The calculations used PET-OMAD-S as implemented in UPET 0.3.1. They were carried out for 16 crystals of space group I-4m2 that contain sulfur. The table gives the resulting elastic constant C44 and maximum zone-centre phonon frequency without LO shift. The mean atomic mass is not a result of the calculations. It follows from the formula.

```
crystal	mean atomic mass (u)	C44 (GPa)	max. phonon at Γ, no LO shift (cm⁻¹)
Be5SeS4	25.23	74.9	642.7
Be2CdS3	37.77	44.9	604.2
Zn4BeS5	43.08	51.7	562.2
BeCd2Te2S	86.85	27.2	455.2
Mg4CdS5	36.99	25.3	398.1
Mg2Zn2CdS5	45.21	29.9	389.7
Mg2CdS3	42.87	25.3	363.4
MgCd4SeS4	68.12	23.7	347.6
MgZn2Se2S	57.51	27.4	333.8
Zn3TeS2	64.64	36.6	300.4
In2CuAsS2	72.04	30.0	298.2
Cd4HgSeS4	85.74	22.9	278.5
ZnHg2SeS2	101.61	21.1	277.1
CdHg2S3	101.63	23.8	271.9
Hg5SeS4	121.02	21.2	260.5
Cd5Te2SeS2	96.03	21.0	257.7
```

The table shows a tendency. A higher mean atomic mass usually comes with a lower maximum zone-centre phonon frequency without LO shift. BeCd2Te2S does not fit this pattern when set beside MgZn2Se2S. Its mean atomic mass is higher, 86.85 u against 57.51 u. Its maximum zone-centre phonon frequency without LO shift is higher, 455.2 cm⁻¹ against 333.8 cm⁻¹. Sorted by maximum zone-centre phonon frequency without LO shift, the table starts with Cd5Te2SeS2 at 257.7 cm⁻¹. It ends with Be5SeS4 at 642.7 cm⁻¹. Taken together, the 4 crystals that contain beryllium average 566.1 cm⁻¹ in maximum zone-centre phonon frequency without LO shift. The remaining crystals average 314.7 cm⁻¹.